## Crystals of space group I4_1/amd that contain oxygen, calculated maximum atomic spin moment, formation energy and band gap

In the table below, 7 crystals of space group I4_1/amd that contain oxygen are listed together with their maximum atomic spin moment, formation energy and band gap, which were calculated with PBEsol using VASP.

```
crystal,max. spin moment of an atom (μB),formation energy (eV/atom),band gap (eV)
NaMo2O4,1.3,-1.6862,0.00
Fe2NO5,3.6,-0.6081,0.00
Fe2SbO5,3.7,-1.0807,0.00
Fe2AsO5,3.7,-1.2086,0.00
Fe2PO5,3.7,-1.7289,0.00
DyNbO4,4.8,-3.0905,0.00
LiGdO2,6.8,-2.9177,3.03
```

Of the crystals listed, Fe2NO5 has the highest formation energy, at -0.6081 eV/atom, and DyNbO4 the lowest, at -3.0905 eV/atom. For most entries, a larger maximum atomic spin moment is accompanied by a lower formation energy.

An exception is found in Fe2SbO5 and NaMo2O4: Fe2SbO5 has the larger maximum atomic spin moment of the two (3.7 μB against 1.3 μB), yet its formation energy is higher than that of NaMo2O4 (-1.0807 eV/atom against -1.6862 eV/atom). Averaged over the 4 crystals that contain iron, the formation energy is -1.1566 eV/atom, and averaged over the others, -2.5648 eV/atom. Along Fe2NO5 -0.6081 eV/atom, Fe2PO5 -1.7289 eV/atom, Fe2AsO5 -1.2086 eV/atom, Fe2SbO5 -1.0807 eV/atom, where only one element moves down its group, the formation energy does not follow a single direction.